For 10 crystals of four elements, the effective hole mass, elastic constant C33, minimum direct gap and transverse speed of sound were calculated with PBEsol using the unnamed code and are given below.

```
crystal	hole mass (mₑ)	C33 (GPa)	minimum direct gap (eV)	transverse speed of sound (km/s)
MgBe3SeS3 (R3m)	0.54	181	2.3	3.6
ScAlBi2O6 (R3)	1.02	164	1.8	2.7
ZrTiCo2As2 (P-4m2)	1.09	302	1.4	3.5
NaZn2AlTe4 (I-42m)	0.29	48	1.2	1.6
ZnCd5SeS5 (P31m)	0.32	101	1.0	2.0
Cs4CdAsP (R3m)	1.13	30	1.0	1.2
CaHgSO (P6_3mc)	0.38	104	0.8	1.8
Zn2Cd4SeS5 (P3m1)	0.34	114	0.6	2.0
MgZn2Hg2Te5 (I-4m2)	0.11	58	0.3	1.6
GaCd2AgSe4 (I-42m)	0.12	67	0.3	1.7
```

The highest transverse speed of sound belongs to MgBe3SeS3 (3.6 km/s), the lowest to Cs4CdAsP (1.2 km/s). A higher elastic constant C33 mostly goes with a higher transverse speed of sound.

ZrTiCo2As2 departs from this trend: its elastic constant C33 of 302 GPa exceeds the 181 GPa of MgBe3SeS3, yet its transverse speed of sound of 3.5 km/s is lower than the 3.6 km/s of MgBe3SeS3. The mean transverse speed of sound is 1.7 km/s among the 4 crystals that contain cadmium and 2.5 km/s among the others.